**Worked example: minimum optical phonon frequency and bulk modulus of crystals that contain tantalum**

In this exercise we look at 12 crystals that contain tantalum. For each one, the minimum optical phonon frequency and bulk modulus were calculated with MACE-MPA-0, using MACE.

\begin{tabular}{lrrr}
\hline
crystal & structure & min. optical phonon at Γ (cm⁻¹) & bulk modulus (GPa) \\
\hline
TiTaN2 & P-3m1 & 138.66 & 316.61 \\
Ti2TaSi6 & C222 & 135.54 & 195.46 \\
TiTa2Si6 & C222 & 123.13 & 222.19 \\
ZrTa2Si4Ge2 & C2 & 109.60 & 189.39 \\
LaTaSi2O8 & I-4 & 108.73 & 178.99 \\
CaZrTa2O8 & C2 & 96.12 & 153.57 \\
Hf2Ta3NbC6 & Cm & 91.05 & 332.75 \\
TaW3 & P4\_2/mmc & 65.32 & 258.19 \\
ScTaGa2Pt2 & Pmc2\_1 & 59.13 & 166.94 \\
TaWSi2 & Pmc2\_1 & 48.69 & 215.93 \\
TaIrO4 & P2\_1/c & -77.21 & 262.46 \\
TiTaIr4 & F-43m & -90.64 & 272.06 \\
\hline
\end{tabular}

If we sort by bulk modulus, Hf2Ta3NbC6 comes out on top with 332.75 GPa and CaZrTa2O8 ends up last with 153.57 GPa. If we sort the crystals by bulk modulus, the minimum optical phonon frequency values come out in no recognisable order. Splitting the table helps here. The 5 crystals that contain silicon average 200.39 GPa in bulk modulus, while the rest average 251.80 GPa.

Look at the signs in the phonon table. Any negative entry is how an imaginary frequency is written, and an imaginary frequency tells us the structure is not stable in this form.